Listed here are 15 crystals that contain nitrogen and their Poisson's ratio, volume per atom and shear modulus, each value calculated by the unnamed code with r2SCAN+rVV10.

```
crystal,Poisson's ratio,volume per atom (Å³),shear modulus (GPa)
BN (R3m),0.2166,8.80,101.9
BN (P-6m2),0.2178,8.81,101.5
Ti4C3N (Pm-3m),0.1953,9.90,212.4
Sc3AlN4 (Pmmm),0.1982,10.62,170.3
GaAlN2 (P-4m2),0.2552,10.84,120.8
GaAlN2 (P3m1),0.2542,10.84,121.9
Sc3GaN4 (Pmmm),0.2224,10.87,149.0
AlGa5N6 (P3m1),0.2594,11.15,116.3
Al2Ga3InN6 (P31m),0.2668,11.56,107.1
Sc3InN4 (Pmmm),0.2193,11.63,144.9
YScInN3 (P3m1),0.2517,12.77,113.2
GaN (P-6m2),0.2920,13.14,49.0
Zr2TiSnN4Cl4 (Fmm2),0.2212,18.88,30.0
Sr2SiN2Cl2 (C2/m),0.3301,22.38,16.9
Ba2SiN2Cl2 (C2/m),0.3479,25.83,12.6
```

Crystals with a larger volume per atom mostly have a higher Poisson's ratio, with some exceptions. Compare Zr2TiSnN4Cl4 and AlGa5N6. Zr2TiSnN4Cl4 has a larger volume per atom (18.88 Å³ vs 11.15 Å³), but its Poisson's ratio is lower: 0.2212 vs 0.2594. The highest Poisson's ratio belongs to Ba2SiN2Cl2 (0.3479), the lowest Poisson's ratio to Ti4C3N (0.1953).